### Calculated shear modulus and density for crystals of space group Cm that contain nitrogen

The table lists shear modulus and density for 9 crystals of space group Cm that contain nitrogen, all calculated with PET-MAD-S 1.6+D3(BJ) in UPET 0.3.1.

\begin{tabular}{lrr}
\hline
crystal & shear modulus (GPa) & density (g/cm³) \\
\hline
InB5PN5 & 49.1 & 2.95 \\
Sc2AlIn3N6 & 57.7 & 5.33 \\
YGa4InN6 & 75.4 & 6.13 \\
GaB5PN5 & 55.4 & 2.59 \\
Sc3Al2InN6 & 123.7 & 5.11 \\
Al3GaIn2N6 & 96.3 & 5.35 \\
Sc3AlIn2N6 & 136.5 & 5.93 \\
AlB5PN5 & 56.0 & 2.17 \\
Al6Ga2P7N & 54.0 & 2.94 \\
\hline
\end{tabular}

At the top of the range in density stood YGa4InN6 with 6.13 g/cm³, and at the bottom AlB5PN5 with 2.17 g/cm³. In most pairs of crystals, the one with the higher shear modulus also had the higher density. The comparison of AlB5PN5 with InB5PN5 ran the other way. With 56.0 GPa against 49.1 GPa, AlB5PN5 had the higher shear modulus, yet its density of 2.17 g/cm³ was lower than the 2.95 g/cm³ of InB5PN5. Sc3Al2InN6 and YGa4InN6 were a further exception: Sc3Al2InN6 had the higher shear modulus (123.7 GPa against 75.4 GPa), yet its density was lower than that of YGa4InN6 (5.11 g/cm³ against 6.13 g/cm³). Crystals that contain phosphorus, 4 in all, averaged 2.66 g/cm³ in density, against 5.57 g/cm³ for the remaining ones. Going down the group in AlB5PN5 2.17 g/cm³, GaB5PN5 2.59 g/cm³, InB5PN5 2.95 g/cm³, the density increased at every step.